**Crystals that contain tantalum: minimum direct gap, effective hole mass and effective electron mass**

This table holds calculated minimum direct gap, effective hole mass and effective electron mass for 7 crystals that contain tantalum. The calculations used TPSS and were run in VASP 6.6.1. Relaxation of the structures was done earlier with PBEsol, not with the method used here. The mean atomic mass is not a calculated result. It follows from the formula.

\begin{tabular}{lrrrr}
\hline
crystal & minimum direct gap (eV) & mean atomic mass (u) & hole mass (mₑ) & electron mass (mₑ) \\
\hline
Lu2TaNbO8 (P2) & 3.744 & 63 & 1.7 & 4.232 \\
Ba2TaAlO6 (Fm-3m) & 3.686 & 58 & 1.1 & 0.823 \\
YTaO4 (P2/c) & 4.534 & 56 & 1.9 & 1.706 \\
KLiTa2O6 (R32) & 2.666 & 50 & 2.0 & 0.481 \\
Li2TaSbO6 (R3) & 3.697 & 41 & 2.1 & 0.699 \\
Li2TaNbO6 (R-3) & 3.123 & 38 & 1.7 & 0.620 \\
Li2TaPO6 (R3) & 4.203 & 32 & 2.3 & 1.367 \\
\hline
\end{tabular}

The minimum direct gap and the effective electron mass tend to increase together in this table. YTaO4 and Lu2TaNbO8 go against this tendency. YTaO4 has the larger minimum direct gap of the two (4.534 eV against 3.744 eV). Yet its effective electron mass is smaller: 1.706 mₑ against 4.232 mₑ. Splitting the table, the 4 crystals that contain lithium average 3.422 eV in minimum direct gap. The others average 3.988 eV. The largest minimum direct gap is found for YTaO4, with 4.534 eV. The smallest is found for KLiTa2O6, with 2.666 eV.